Current results on gap between filled and empty levels and maximum atomic spin moment for point defects in crystals that contain bromine

In this round I calculated gap between filled and empty levels and maximum atomic spin moment for 9 point defects in crystals that contain bromine using GPAW 26.7.0 with HSE06@PBE, and I list the values here. The crystal structures used here had already been relaxed with r2SCAN before I ran these calculations.

| crystal | crystal structure | defect | gap between filled and empty levels (eV) | max. spin moment of an atom (μB) |
|---|---|---|---|---|
| CaBr2 | P4_2/mnm | Br vacancy, cell of 23 atoms | 1.0 | 0.03 |
| Rb2TeBr6 | Fm-3m | Br vacancy, cell of 35 atoms | 1.3 | 0.27 |
| Sr2BrN | R-3m | C-doped, cell of 28 atoms | 1.4 | 0.20 |
| BaBrF | P4/nmm | Se-doped, cell of 24 atoms | 1.5 | 0.34 |
| BaBr2 | Pnma | Se-doped, cell of 24 atoms | 1.7 | 0.34 |
| Li3BrCl2 | Immm | S-doped, cell of 30 atoms | 1.9 | 0.39 |
| SrBrF | P4/nmm | S-doped, cell of 24 atoms | 2.0 | 0.44 |
| KBr | CsCl type | H interstitial, cell of 33 atoms | 2.7 | 0.20 |
| ZnH8Br2N4 | C2/m | N-on-Br antisite, cell of 30 atoms | 3.2 | 0.64 |

On the whole, a larger gap between filled and empty levels is mostly found in the crystals whose maximum atomic spin moment is larger. I note an exception in Se-doped BaBrF compared with the H interstitial in KBr: its maximum atomic spin moment is larger (0.34 μB versus 0.20 μB), while its gap between filled and empty levels is smaller (1.5 eV versus 2.7 eV). Of the crystals in the table, the N-on-Br antisite in ZnH8Br2N4 has the largest gap between filled and empty levels (3.2 eV) and the Br vacancy in CaBr2 the smallest gap between filled and empty levels (1.0 eV).